**Density and lattice parameter a for a set of crystals with the half-Heusler structure**

Calculations with PET-OMAD-S+D3(BJ) in UPET 0.3.1 provided the density and lattice parameter a of the 9 crystals with the half-Heusler structure in the table. Mean atomic masses were computed from the formula of each crystal and are not results of the calculations.

| crystal | mean atomic mass (u) | density (g/cm³) | a (Å) |
|---|---|---|---|
| HfRhAs | 118.8 | 11.2 | 5.960 |
| TiPtGe | 105.2 | 10.4 | 5.857 |
| TiPtSi | 90.3 | 9.3 | 5.785 |
| ZrRhAs | 89.7 | 8.4 | 5.979 |
| TiRhAs | 75.2 | 7.8 | 5.769 |
| ScNiSb | 75.1 | 7.1 | 5.956 |
| LaOF | 58.0 | 6.1 | 5.744 |
| LiZnN | 28.8 | 5.2 | 4.794 |
| SrHF | 35.9 | 3.8 | 5.712 |

With some exceptions, the crystals with a larger lattice parameter a are also those with a higher mean atomic mass. ZrRhAs and TiPtGe do not follow this trend. ZrRhAs has the larger lattice parameter a (5.979 Å against 5.857 Å), but its mean atomic mass is lower (89.7 u against 105.2 u). Among the listed crystals, the lattice parameter a is largest for ZrRhAs (5.979 Å) and smallest for LiZnN (4.794 Å). A similar lattice parameter a does not imply a similar mean atomic mass, as seen for HfRhAs (5.960 Å, 118.8 u) and ScNiSb (5.956 Å, 75.1 u).